Below are 13 crystals that contain zinc. For each one, the table shows the density, mean nearest-neighbour distance and formation energy that come out of our MACE-MPA-0 calculations in MACE.

```json
[
  {"crystal": "ZrTaZnPd", "structure": "P4mm", "density (g/cm³)": 10.62, "mean nearest-neighbour distance (Å)": 2.8073, "formation energy (eV/atom)": -0.1926},
  {"crystal": "TaZn3", "structure": "Cu3Au type", "density (g/cm³)": 10.29, "mean nearest-neighbour distance (Å)": 2.7817, "formation energy (eV/atom)": -0.0636},
  {"crystal": "HfTiZnPd", "structure": "P4mm", "density (g/cm³)": 9.66, "mean nearest-neighbour distance (Å)": 2.7618, "formation energy (eV/atom)": -0.3679},
  {"crystal": "YZnNi4", "structure": "Cmmm", "density (g/cm³)": 7.61, "mean nearest-neighbour distance (Å)": 2.5061, "formation energy (eV/atom)": -0.3715},
  {"crystal": "ZnIn2PbO6", "structure": "P-6m2", "density (g/cm³)": 7.24, "mean nearest-neighbour distance (Å)": 2.0930, "formation energy (eV/atom)": -1.3230},
  {"crystal": "ZnSe", "structure": "rock salt", "density (g/cm³)": 6.23, "mean nearest-neighbour distance (Å)": 2.6793, "formation energy (eV/atom)": -0.4322},
  {"crystal": "Ba2Ca2ZnPd3O8", "structure": "P4/mmm", "density (g/cm³)": 5.65, "mean nearest-neighbour distance (Å)": 2.1412, "formation energy (eV/atom)": -1.7748},
  {"crystal": "SrZn2As2", "structure": "P-3m1", "density (g/cm³)": 5.31, "mean nearest-neighbour distance (Å)": 2.6934, "formation energy (eV/atom)": -0.6713},
  {"crystal": "ZnO", "structure": "P4_2/mnm", "density (g/cm³)": 5.18, "mean nearest-neighbour distance (Å)": 1.9726, "formation energy (eV/atom)": -1.5421},
  {"crystal": "Mg2ZnCd2O5", "structure": "Cm", "density (g/cm³)": 4.98, "mean nearest-neighbour distance (Å)": 2.0369, "formation energy (eV/atom)": -1.8587},
  {"crystal": "MgZn3S4", "structure": "Pmm2", "density (g/cm³)": 3.46, "mean nearest-neighbour distance (Å)": 2.3709, "formation energy (eV/atom)": -0.9600},
  {"crystal": "CaMgZnO3", "structure": "P3m1", "density (g/cm³)": 3.45, "mean nearest-neighbour distance (Å)": 2.0323, "formation energy (eV/atom)": -2.3264},
  {"crystal": "Mg3ZnS4", "structure": "P-6m2", "density (g/cm³)": 2.63, "mean nearest-neighbour distance (Å)": 2.4517, "formation energy (eV/atom)": -1.2043}
]
```

The mean nearest-neighbour distance runs from 1.9726 Å for ZnO up to 2.8073 Å for ZrTaZnPd. The table shows a clear tendency. Crystals whose formation energy is higher mostly have a mean nearest-neighbour distance that is larger too. Not every pair follows it. YZnNi4 has a formation energy of -0.3715 eV/atom and SrZn2As2 one of -0.6713 eV/atom, but the mean nearest-neighbour distance of YZnNi4 is 2.5061 Å, which is smaller than the 2.6934 Å of SrZn2As2.

These results leave open whether every crystal in the list can be made, and some of them exist only on paper.